The table holds 10 crystals of three elements. It lists their minimum direct gaps. Quantum ESPRESSO was used to compute these with PBEsol. A separate relaxation with PBE gave the crystal structures. The mean atomic mass is not a calculated result. It follows from the formula.

| crystal | structure | minimum direct gap (eV) | mean atomic mass (u) |
|---|---|---|---|
| ZnSeO4 | P2/c | 0.68 | 34.72 |
| NaIO4 | I4_1/a | 1.91 | 35.65 |
| NbCuO3 | R-3c | 0.37 | 40.89 |
| Y3AlN4 | R-3m | 1.14 | 43.72 |
| ScInN2 | P3m1 | 1.34 | 46.95 |
| TaSbO5 | Pm | 1.65 | 54.67 |
| ZrHfO4 | P-4m2 | 4.30 | 55.62 |
| Nb2Pd3S8 | Pbam | 0.86 | 58.58 |
| Hf3GeO8 | P-43m | 4.38 | 61.34 |
| SiPbC2 | P3m1 | 0.25 | 64.83 |

Hf3GeO8 has the largest minimum direct gap in the table, at 4.38 eV. SiPbC2 has the smallest, at 0.25 eV. Knowing the mean atomic mass does not help to predict the minimum direct gap for these crystals. A similar mean atomic mass does not mean a similar minimum direct gap. TaSbO5 and ZrHfO4 show this. Their mean atomic masses are 54.67 u and 55.62 u, their minimum direct gaps 1.65 eV and 4.30 eV. 6 crystals contain oxygen. Their mean minimum direct gap is 2.21 eV. The mean for the others is 0.90 eV.